# A comparison of minimum direct gaps among crystals that contain chlorine

The following table summarises calculated minimum direct gaps for 12 crystals that contain chlorine, obtained with r2SCAN in Quantum ESPRESSO 7.5. Before these calculations, the structures were relaxed with a different method, PBEsol. The mean atomic mass given in the table is not a calculated result but follows directly from the chemical formula.

<table>
<tr><th>crystal</th><th>mean atomic mass (u)</th><th>minimum direct gap (eV)</th></tr>
<tr><td>CsCl (zinc blende)</td><td>84.2</td><td>5.2</td></tr>
<tr><td>CsCl (rock salt)</td><td>84.2</td><td>5.6</td></tr>
<tr><td>Ag5Br2Cl3 (Immm)</td><td>80.6</td><td>1.4</td></tr>
<tr><td>Cs3CdCl5 (I4/mcm)</td><td>76.5</td><td>4.1</td></tr>
<tr><td>Cs3ZnCl5 (I4/mcm)</td><td>71.3</td><td>5.1</td></tr>
<tr><td>SrLa2P2Cl2 (Cc)</td><td>71.2</td><td>1.4</td></tr>
<tr><td>BaClF (P4/nmm)</td><td>63.9</td><td>6.0</td></tr>
<tr><td>RbCl (CsCl type)</td><td>60.5</td><td>5.9</td></tr>
<tr><td>CuCl (rock salt)</td><td>49.5</td><td>2.6</td></tr>
<tr><td>Rb2TiCl6 (Fm-3m)</td><td>47.9</td><td>2.6</td></tr>
<tr><td>CaCl2 (fluorite)</td><td>37.0</td><td>5.4</td></tr>
<tr><td>Li5PS4Cl2 (Amm2)</td><td>22.1</td><td>3.1</td></tr>
</table>

For Cs3ZnCl5 and SrLa2P2Cl2, the mean atomic mass takes almost the same value (71.3 u and 71.2 u), whereas the minimum direct gap clearly does not (5.1 eV and 1.4 eV). Here the minimum direct gap varies without any evident dependence on the mean atomic mass.